## Calculated band gap and electron affinity of films with (100) faces that contain arsenic

The band gap and electron affinity of 13 films with (100) faces that contain arsenic follow, all computed in GPAW with PBE.

| crystal | crystal structure | film | band gap (eV) | electron affinity (eV) |
|---|---|---|---|---|
| GaAlAs2(100) | Pmn2_1 | 8.1 Å | 1.56 | 3.8 |
| Ga4SbAsP2(100) | – | 8 Å, Sb at the surface | 1.46 | 3.6 |
| Al4GaAs2P3(100) | Imm2 | 7.9 Å | 1.37 | 4.0 |
| LiBeAs(100) | P4/nmm | 11.3 Å | 1.22 | 3.0 |
| AlGa2As2P(100) | Imm2 | 8.0 Å | 1.20 | 3.9 |
| Al2GaSbAs2(100) | I-4m2 | 4.2 Å | 1.19 | 3.9 |
| Ga3Sb2As(100) | Imm2 | 4.3 Å | 1.09 | 3.9 |
| AlGa2Sb2As(100) | Imm2 | 8.6 Å | 0.53 | 4.2 |
| Al2Ga3AsP4(100) | Imm2 | 5.9 Å | 0.51 | 4.9 |
| Li3Be5Ag2As5(100) | – | 9 Å, Ag at the surface | 0.46 | 4.0 |
| In3Sb2As(100) | Imm2 | 6.9 Å | 0.39 | 4.3 |
| Al10Ga5Sb6As9(100) | – | 10 Å, Sb at the surface | 0.37 | 4.3 |
| Al2Ga3As5(100) | Imm2 | 6.1 Å | 0.36 | 4.8 |

Of all entries, LiBeAs(100) shows the smallest electron affinity, 3.0 eV, and Al2Ga3AsP4(100) the largest electron affinity, 4.9 eV. As a rule, where the band gap is larger, the electron affinity is smaller. Exceptions exist, among them Al4GaAs2P3(100) and Al2GaSbAs2(100). The band gap of Al4GaAs2P3(100) is larger (1.37 eV versus 1.19 eV), while its electron affinity is larger (4.0 eV versus 3.9 eV).